## Comparing change in volume per atom, maximum gap near the Fermi level and maximum atomic spin moment across phosphorus-doped crystals that contain oxygen

The table lists the change in volume per atom, maximum gap near the Fermi level and maximum atomic spin moment of 16 phosphorus-doped crystals that contain oxygen. We calculate all values with r2SCAN in the unnamed code.

| crystal | crystal structure | defect | change in volume (%) | max. gap near the Fermi level (eV) | max. spin moment of an atom (μB) |
|---|---|---|---|---|---|
| Li2O | Pnma | P-doped, cell of 48 atoms | 7.9 | 4.1 | 0.401 |
| Ni2SiO4 | spinel | P-doped, cell of 56 atoms | 0.3 | 2.2 | 1.677 |
| Sr2TiO4 | I4/mmm | P-doped, cell of 35 atoms | 6.1 | 1.1 | 0.318 |
| Sr3Al2O6 | I4/mmm | P-doped, cell of 44 atoms | 4.3 | 1.2 | 0.432 |
| ZnSiO3 | Imm2 | P-doped, cell of 50 atoms | 3.8 | 1.1 | 0.292 |
| CsBe2BO3F2 | R32 | P-doped, cell of 36 atoms | 4.2 | 2.6 | 0.207 |
| Al2O3 | R-3c | P-doped, cell of 40 atoms | 5.0 | 3.0 | 0.309 |
| Bi2S3O12 | C2/c | P-doped, cell of 34 atoms | 2.9 | 2.0 | 0.423 |
| Na2Cu2TeO6 | C2/m | P-doped, cell of 44 atoms | 3.8 | 0.6 | 0.650 |
| YVO4 | I4_1/a | P-doped, cell of 24 atoms | 5.8 | 0.8 | 0.368 |
| SrZrO3 | Pnma | P-doped, cell of 40 atoms | 3.3 | 1.6 | 0.485 |
| TiO2 | Pnma | P-doped, cell of 24 atoms | 5.8 | 0.4 | 0.488 |
| Y2TaNbO8 | C2 | P-doped, cell of 24 atoms | 7.1 | 1.3 | 0.391 |
| Y2O3 | P-3m1 | P-doped, cell of 45 atoms | 3.1 | 2.6 | 0.559 |
| Ba2SnO4 | I4/mmm | P-doped, cell of 35 atoms | 5.0 | 1.5 | 0.455 |
| LaCO | C2/m | P-doped, cell of 24 atoms | 2.5 | 1.6 | 0.213 |

For this set of crystals, knowing the maximum atomic spin moment tells us little about the change in volume per atom.